Below are formation energy and elastic constant C44 of 8 crystals of space group P-43m, all computed with PET-OMat-S using UPET 0.3.1.

```
crystal    formation energy (eV/atom)  C44 (GPa)
Rb4MoSe4                       -0.824       5.66
Na2Cd3Se4                      -0.734      11.67
MgBe3Te4                       -0.435      31.05
ZnHg3Se4                       -0.312      24.41
Ti3SiC4                        -0.080      57.17
Si3Sb4                          0.211      29.69
Co4OsN4                         0.318      51.04
Cu4SnN4                         0.699      50.77
```

The formation energy spans from -0.824 eV/atom for Rb4MoSe4 to 0.699 eV/atom for Cu4SnN4. Broadly, a crystal with a higher formation energy also has a higher elastic constant C44. Compared with Ti3SiC4, Cu4SnN4 has a higher formation energy (0.699 eV/atom, -0.080 eV/atom) and still a lower elastic constant C44 (50.77 GPa, 57.17 GPa). Averaged over the 3 crystals that contain selenium, the formation energy is -0.623 eV/atom. For the rest it is 0.143 eV/atom.